# A table of mean nearest-neighbour distance and formation energy for crystals that contain niobium

Below are 12 crystals that contain niobium with their mean nearest-neighbour distance and formation energy, each calculated with PBE+D3(BJ) using VASP 6.6.1.

```
crystal              mean nearest-neighbour distance (Å)  formation energy (eV/atom)
Nb2PbBi2O9 (I4/mmm)                                 2.11                     -2.0354
Nb3Cl8 (P-3m1)                                      2.47                     -1.3972
ScNbS4 (P-6m2)                                      2.50                     -1.1653
NbWMoS6 (P1)                                        2.41                     -1.0441
NbWMo2S8 (Pmm2)                                     2.41                     -1.0264
Nb2Mo2Se3S5 (P3m1)                                  2.46                     -0.9408
NbMo3Se4S4 (Pm)                                     2.45                     -0.8830
NbWSe2S2 (P3m1)                                     2.48                     -0.8643
Nb2Mo2TeSe7 (Pm)                                    2.57                     -0.6916
NbReW2Se8 (P3m1)                                    2.54                     -0.5132
NbBiCl (P3m1)                                       2.70                     -0.4717
NbAlP2I2 (P2/m)                                     2.55                     -0.2560
```

The mean nearest-neighbour distance is largest for NbBiCl, with 2.70 Å, and smallest for Nb2PbBi2O9, with 2.11 Å. As a rule, the formation energy is higher where the mean nearest-neighbour distance is larger, with some exceptions. One exception is ScNbS4, with a mean nearest-neighbour distance of 2.50 Å and a formation energy of -1.1653 eV/atom, compared with NbMo3Se4S4, with a mean nearest-neighbour distance of 2.45 Å and a formation energy of -0.8830 eV/atom. Its mean nearest-neighbour distance is larger, but its formation energy is lower.